## Debye temperature and Poisson's ratio of crystals of three elements

The Debye temperature and Poisson's ratio shown here for 14 crystals of three elements were obtained by calculation, with SevenNet-l3i5 as the method and SevenNet as the program.

| crystal | structure | elastic Debye temperature (K) | Poisson's ratio |
|---|---|---|---|
| CsGaS2 | C2/c | 131.4 | 0.311 |
| CdHg4Te5 | I-4m2 | 131.7 | 0.340 |
| Ga4InSb5 | Cm | 183.2 | 0.247 |
| Ta2IrW | Heusler | 199.6 | 0.426 |
| Zr2TeN | Pmm2 | 256.3 | 0.392 |
| MgAl2Se4 | spinel | 288.8 | 0.331 |
| CuGeP2 | I-42d | 302.0 | 0.376 |
| Cu2PtRh | R3m | 303.8 | 0.359 |
| SbAsO5 | C2/c | 392.8 | 0.281 |
| AlNi5As | P4/mmm | 392.8 | 0.360 |
| MnFe6Co | P4/mmm | 401.9 | 0.293 |
| Y4AlN5 | R-3m | 516.6 | 0.302 |
| AlFe3C | Pm-3m | 542.7 | 0.318 |
| NbGaO4 | P2_1/c | 570.0 | 0.333 |

- The Poisson's ratio spans from 0.247 for Ga4InSb5 up to 0.426 for Ta2IrW.
- In this set, the Debye temperature does not follow the Poisson's ratio in any recognisable way.
- By Poisson's ratio alone, MgAl2Se4 (0.331) and NbGaO4 (0.333) are hard to tell apart. Their Debye temperatures, 288.8 K and 570.0 K, are clearly different.
- Grouping by whether they contain gallium, we find a mean Poisson's ratio of 0.297 for the 3 that do and 0.343 for those that do not.